The table below lists mean nearest-neighbour distance and formation energy for 8 crystals of space group P4/nmm that contain gold, calculated with MACE-MPA-0 in MACE. The mean atomic masses were worked out from the formulas alone.

```
crystal     mean nearest-neighbour distance (Å)  mean atomic mass (u)  formation energy (eV/atom)
VAu                                       2.635                 124.0                       −0.01
TaAu                                      2.821                 189.0                       −0.08
Cu2AuPdSn2                                2.691                 111.3                       −0.18
AlAuTeSe                                  2.635                 107.6                       −0.19
TiAu                                      2.726                 122.4                       −0.43
ZrAu                                      2.880                 144.1                       −0.51
YAuSb2                                    3.028                 132.3                       −0.65
GdAuSb2                                   3.036                 149.4                       −0.68
```

In most pairs of crystals, the one with the higher formation energy has the smaller mean nearest-neighbour distance. TaAu and AlAuTeSe go against this tendency. TaAu has the higher formation energy (−0.08 eV/atom against −0.19 eV/atom), yet its mean nearest-neighbour distance is larger (2.821 Å against 2.635 Å).